**Density and volume per atom of crystals of space group Fm-3m that contain fluorine**

Below are the density and volume per atom of 13 crystals of space group Fm-3m that contain fluorine, all computed with LDA using VASP.

\begin{tabular}{lrr}
\hline
crystal & density (g/cm³) & volume per atom (Å³) \\
\hline
Na3ScF6 & 2.82 & 13.41 \\
K3YF6 & 2.87 & 18.51 \\
MgZrF6 & 3.15 & 15.15 \\
ZrF6 & 3.26 & 14.95 \\
K2LiAlF6 & 3.37 & 11.13 \\
K2LiAsF6 & 3.59 & 12.69 \\
CaPbF6 & 3.91 & 19.19 \\
Rb2NbF6 & 4.32 & 16.13 \\
Rb2LiNbF6 & 4.78 & 13.38 \\
Cs3BiF6 & 5.06 & 23.67 \\
TlCuF6 & 5.07 & 15.65 \\
Cs2YTlF6 & 5.42 & 20.61 \\
Ba2IrO6F & 7.73 & 12.50 \\
\hline
\end{tabular}

In this table, density and volume per atom show no clear relation. Mean atomic mass in u, divided by volume per atom in Å³, gives the density in u/Å³. A factor of 1.6605 converts this to g/cm³.

Cs3BiF6 has the largest volume per atom in the table, 23.67 Å³, and K2LiAlF6 the smallest volume per atom, 11.13 Å³. Mean volume per atom: 12.40 Å³ for the 3 crystals that contain lithium, 16.98 Å³ for the others.